Computed mean nearest-neighbour distance and lattice parameter c of crystals of space group I4_1md

I calculated the mean nearest-neighbour distance and lattice parameter c of 9 crystals of space group I4_1md with rigid-ion Morse in LAMMPS, and the results are in the table below.

| crystal | mean nearest-neighbour distance (Å) | c (Å) |
|---|---|---|
| SiGeO4 | 1.831 | 5.623 |
| TiSiO4 | 1.839 | 5.746 |
| TiGeO4 | 1.907 | 5.884 |
| SnSiO4 | 1.841 | 5.928 |
| ZrSiO4 | 1.840 | 6.025 |
| GeSnO4 | 1.914 | 6.054 |
| TiSnO4 | 1.978 | 6.173 |
| ZrTiO4 | 1.981 | 6.253 |
| ZrSnO4 | 2.063 | 6.415 |

Looking down the columns, the crystals with the larger lattice parameter c usually also have the larger mean nearest-neighbour distance. ZrSiO4 and TiGeO4 go against this. The lattice parameter c of ZrSiO4 is larger (6.025 Å against 5.884 Å), but its mean nearest-neighbour distance is smaller than that of TiGeO4 (1.840 Å against 1.907 Å). The mean nearest-neighbour distance rises steadily along the series TiSiO4 1.839 Å, TiGeO4 1.907 Å, TiSnO4 1.978 Å, in which one element descends its group of the periodic table.